The table below lists the formation energy, band gap and volume per atom of 12 crystals of space group Imm2 that contain sulfur, which I calculated with LDA in GPAW. Unlike the other columns, the mean atomic mass came from the formula alone.

| crystal | formation energy (eV/atom) | band gap (eV) | mean atomic mass (u) | volume per atom (Å³) |
|---|---|---|---|---|
| Sc2GeTeS3 | -1.261 | 0.0 | 55 | 21.2 |
| Li2Bi2Se3S | -0.731 | 0.4 | 88 | 22.4 |
| Zn2CdS3 | -0.831 | 1.6 | 57 | 20.1 |
| Ga2S3 | -0.751 | 1.3 | 47 | 20.6 |
| Ag2Bi2Se3S | -0.204 | 0.0 | 113 | 22.6 |
| Zn2HgS3 | -0.695 | 0.9 | 71 | 20.3 |
| ZnCdHgS3 | -0.611 | 0.6 | 79 | 22.1 |
| Pb4Se3S | -0.402 | 0.9 | 137 | 32.8 |
| MgZn2S3 | -1.103 | 2.4 | 42 | 19.6 |
| Na2Bi2Se3S | -0.724 | 0.5 | 92 | 24.2 |
| Sc2GeTe3S | -0.943 | 0.0 | 82 | 25.4 |
| Zn2BeS3 | -0.996 | 2.8 | 39 | 16.8 |

Crystals with a higher mean atomic mass mostly had a larger volume per atom as well. This did not hold for Zn2CdS3 compared with Ga2S3. With a higher mean atomic mass of 57 u against 47 u, Zn2CdS3 still had a smaller volume per atom, 20.1 Å³ against 20.6 Å³. Pb4Se3S had the largest volume per atom in the table (32.8 Å³), and Zn2BeS3 had the smallest volume per atom (16.8 Å³). For the 4 crystals that contain selenium, the volume per atom averaged 25.5 Å³, compared with 20.8 Å³ for the remaining ones.

The calculations did not establish that every crystal here can be made. Several are known only on paper.